Refractive index, elastic constant C11 and volume per atom of crystals of space group I-42m

This table presents the refractive index, elastic constant C11 and volume per atom of 12 crystals of space group I-42m. The values were computed with PBEsol using VASP 6.6.1.

| crystal | long-wavelength refractive index | C11 (GPa) | volume per atom (Å³) |
|---|---|---|---|
| Al4AsP3 | 2.936 | 123 | 21.05 |
| Sc2CuAgS4 | 2.787 | 88 | 21.63 |
| Be2InCuS4 | 2.631 | 119 | 17.27 |
| Be2GaCuS4 | 2.585 | 135 | 16.15 |
| Zn2AlCuS4 | 2.543 | 113 | 18.66 |
| HfZnGa2N4 | 2.542 | 218 | 12.28 |
| Mg2ZnHgS4 | 2.384 | 80 | 22.28 |
| CaLi2PbO4 | 2.158 | 197 | 12.26 |
| BeAl2SiN4 | 2.150 | 312 | 9.43 |
| BaNa2SiS4 | 2.100 | 71 | 24.00 |
| CaZn3O4 | 2.098 | 152 | 12.96 |
| Cs3NbO8 | 1.743 | 65 | 18.54 |

A larger volume per atom is usually accompanied by a lower elastic constant C11 in this table. Not every pair follows the trend. Sc2CuAgS4, whose volume per atom is larger than that of Cs3NbO8 (21.63 Å³ versus 18.54 Å³), has an elastic constant C11 of 88 GPa, which is higher than the 65 GPa found for Cs3NbO8. Among the crystals in the table, BeAl2SiN4 has the highest elastic constant C11, at 312 GPa, while Cs3NbO8 has the lowest, at 65 GPa.